Results for films with (11-20) faces (band gap and mean nearest-neighbour distance)

I calculated the band gap and mean nearest-neighbour distance of 13 films with (11-20) faces with PBEsol, using the unnamed code, and the values are collected in the table below.

| crystal | crystal structure | film | band gap (eV) | mean nearest-neighbour distance (Å) |
|---|---|---|---|---|
| LiCuBrCl(11-20) | P3m1 | 9.7 Å | 2.109 | 2.3035 |
| GaAlN2(11-20) | R3m | 6.3 Å | 2.030 | 1.8431 |
| ScGa2InN4(11-20) | P3m1 | 6.7 Å | 1.512 | 1.9449 |
| Al2GaInP4(11-20) | R3m | 9.8 Å | 0.955 | 2.3656 |
| PbTe(11-20) | NiAs type | 9.0 Å | 0.583 | 3.0644 |
| BaNiO3(11-20) | P6_3mc | 8.4 Å | 0.557 | 2.0025 |
| HfTiCo2Sb2(11-20) | R3m | 8.4 Å | 0.173 | 2.4361 |
| MgZn2N2(11-20) | P-3m1 | 5.0 Å | 0.000 | 2.0373 |
| Al2CuAg(11-20) | P-6m2 | 5.7 Å | 0.000 | 2.4910 |
| TiTaWC3(11-20) | P3m1 | 9.2 Å | 0.000 | 2.0938 |
| Ta10Si2C3S5(11-20) | – | 8 Å, Si at the surface | 0.000 | 2.2643 |
| Si5C3(11-20) | P3m1 | 4.8 Å | 0.000 | 1.8227 |
| La2Lu3Sc(11-20) | – | 11 Å, Sc at the surface | 0.000 | 3.3384 |

As far as I can tell, knowing the band gap of a crystal in this set tells you little about its mean nearest-neighbour distance. Of all the crystals here, La2Lu3Sc(11-20) has the largest mean nearest-neighbour distance, 3.3384 Å, and Si5C3(11-20) the smallest mean nearest-neighbour distance, 1.8227 Å.